This table holds degree of spin polarisation near the Fermi level, net spin moment per atom and density of states near the Fermi level for 14 crystals that contain yttrium. The calculations used PBE as implemented in CP2K. Geometries were taken from an earlier relaxation with PBEsol. The column with mean atomic mass needs no calculation. The formula fixes it.

```
crystal                   degree of spin polarisation (%)  net moment per atom (μB)  DOS within 0.2 eV of the Fermi level (states/eV per atom)  mean atomic mass (u)
YTiAl2O6 (R32)                                        100                       0.1                                                      0.266                  28.7
YTiAl2O6 (P4/mmm)                                     100                       0.1                                                      0.196                  28.7
YTiO3 (R-3c)                                           86                       0.2                                                      0.338                  37.0
LaYV2O6 (P-3m1)                                        79                       0.4                                                      0.413                  42.6
BaYCrCuO5 (P4mm)                                       76                       0.3                                                      0.277                  46.9
BaYMnCuO5 (P4mm)                                       71                       0.4                                                      0.217                  47.2
YFeO3 (cubic perovskite)                               67                       0.5                                                      0.475                  38.5
YNi5 (P6/mmm)                                          27                       0.2                                                      0.968                  63.7
YNbFe4 (F-43m)                                         14                       1.0                                                      0.708                  67.5
YFe2 (cubic Laves)                                     14                       1.1                                                      1.050                  66.9
YScFe4 (F-43m)                                          9                       1.0                                                      0.863                  59.5
YCrGe2 (Cmcm)                                           6                       0.7                                                      0.568                  71.5
YZrFe4 (F-43m)                                          2                       1.1                                                      0.615                  67.3
YHfFe4 (F-43m)                                          1                       1.1                                                      0.573                  81.8
```

- Where the density of states near the Fermi level is higher, the degree of spin polarisation near the Fermi level is usually lower.
- YFe2 and YHfFe4 break the trend. With 1.050 states/eV per atom, the density of states near the Fermi level of YFe2 is higher than the 0.573 states/eV per atom of YHfFe4. The degree of spin polarisation near the Fermi level of YFe2 is higher, though: 14 % against 1 %.
- The 7 crystals that contain oxygen have a mean density of states near the Fermi level of 0.312 states/eV per atom. For the others, the mean is 0.764 states/eV per atom.
- Of all crystals here, YFe2 has the highest density of states near the Fermi level (1.050 states/eV per atom) and YTiAl2O6 (P4/mmm) the lowest density of states near the Fermi level (0.196 states/eV per atom).